# Exercise: comparing defect formation energy and maximum shift of a host atom across indium interstitials

Let us work through a set of 14 indium interstitials. Their defect formation energy and maximum shift of a host atom were calculated with MACE 0.3.16 at the MACE-MPA-0 level and are listed below.

| crystal | crystal structure | defect | defect formation energy (eV) | max. shift of a host atom (Å) |
|---|---|---|---|---|
| Al2GaInP4 | Pm | In interstitial, cell of 33 atoms | 2.4 | 2.94 |
| Ga3InSb4 | P-4m2 | In interstitial, cell of 33 atoms | 1.3 | 2.71 |
| InGaZnO4 | R3m | In interstitial, +0.8% biaxial strain in the (0001) plane, cell of 29 atoms | 4.8 | 2.62 |
| LiInO | P4/mmm | In interstitial, cell of 25 atoms | 0.2 | 1.93 |
| GaIn3Cd2O8 | R-3m | In interstitial, cell of 29 atoms | 3.0 | 1.91 |
| Ga3InCd2O8 | R-3m | In interstitial, cell of 29 atoms | 4.5 | 1.80 |
| Al3Ga2InN6 | P3m1 | In interstitial, cell of 37 atoms | 6.2 | 1.43 |
| InAlN2 | P3m1 | In interstitial, cell of 37 atoms | 7.4 | 1.39 |
| In2CuO4 | spinel | In interstitial, cell of 29 atoms | −0.9 | 0.96 |
| GaInCu2O4 | P-3m1 | In interstitial, cell of 33 atoms | 3.0 | 0.53 |
| Al3InO6 | R3 | In interstitial, cell of 41 atoms | 9.6 | 0.45 |
| Al2In3Sb2As3 | R3m | In interstitial, cell of 31 atoms | 1.7 | 0.26 |
| ScInN2 | P-6m2 | In interstitial, cell of 33 atoms | 5.6 | 0.26 |
| InAs | zinc blende | In interstitial, cell of 33 atoms | 2.4 | 0.13 |

- Of all the crystals listed, the In interstitial in Al2GaInP4 has the largest maximum shift of a host atom, 2.94 Å, while the In interstitial in InAs has the smallest, 0.13 Å.
- Plotting maximum shift of a host atom against defect formation energy for this table would show a scatter without a clear trend.
- The 7 crystals that contain gallium have a mean maximum shift of a host atom of 1.99 Å. For the others, the mean is 0.77 Å.

The defect energies are for neutral defects, with atoms exchanged with the pure elements.